Calculated shear modulus, transverse speed of sound and longitudinal speed of sound of crystals that contain yttrium

The table lists the shear modulus, transverse speed of sound and longitudinal speed of sound of 14 crystals that contain yttrium, calculated with MACE-MPA-0 in MACE.

<table>
<tr><th>crystal</th><th>shear modulus (GPa)</th><th>transverse speed of sound (km/s)</th><th>longitudinal speed of sound (km/s)</th></tr>
<tr><td>CsRbCa2Y2Te6 (C2/m)</td><td>7.95</td><td>1.373</td><td>2.5</td></tr>
<tr><td>Y2InTl5 (I4/mmm)</td><td>23.02</td><td>1.508</td><td>2.8</td></tr>
<tr><td>La3Y3TaNbSe14 (P1)</td><td>17.19</td><td>1.726</td><td>3.3</td></tr>
<tr><td>YSb (rock salt)</td><td>35.41</td><td>2.467</td><td>4.3</td></tr>
<tr><td>YScAsTe (Cm)</td><td>42.15</td><td>2.750</td><td>4.7</td></tr>
<tr><td>LuYO3 (Cm)</td><td>55.76</td><td>2.709</td><td>5.1</td></tr>
<tr><td>Y2TaSbO8 (Cm)</td><td>70.59</td><td>3.366</td><td>5.7</td></tr>
<tr><td>GdYCuO4 (Cmcm)</td><td>60.02</td><td>2.953</td><td>5.8</td></tr>
<tr><td>Y2O3 (P2_1/m)</td><td>35.65</td><td>2.588</td><td>5.9</td></tr>
<tr><td>YMn6Si4Ge2 (P6/mmm)</td><td>81.86</td><td>3.613</td><td>6.0</td></tr>
<tr><td>Y2ZrSiO7 (Cm)</td><td>37.58</td><td>3.029</td><td>6.1</td></tr>
<tr><td>LuYSc2O6 (Pm)</td><td>60.30</td><td>3.311</td><td>6.4</td></tr>
<tr><td>YAl2GaO6 (R3)</td><td>80.66</td><td>4.031</td><td>7.5</td></tr>
<tr><td>La2YAl3O9 (P4/mmm)</td><td>123.57</td><td>4.520</td><td>7.7</td></tr>
</table>

The longitudinal speed of sound ranged from 2.5 km/s for CsRbCa2Y2Te6 to 7.7 km/s for La2YAl3O9. The longitudinal speed of sound tended to be higher where the transverse speed of sound was higher, with some exceptions. An exception was YScAsTe, whose transverse speed of sound of 2.750 km/s exceeded the 2.588 km/s of Y2O3, while its longitudinal speed of sound of 4.7 km/s was lower than the 5.9 km/s of Y2O3. A further exception was found for Y2TaSbO8 and Y2ZrSiO7. Although the transverse speed of sound of Y2TaSbO8 was higher (3.366 km/s vs. 3.029 km/s), its longitudinal speed of sound of 5.7 km/s was lower than the 6.1 km/s of Y2ZrSiO7. For the 8 crystals that contain oxygen, the longitudinal speed of sound averaged 6.3 km/s. The other crystals averaged 3.9 km/s.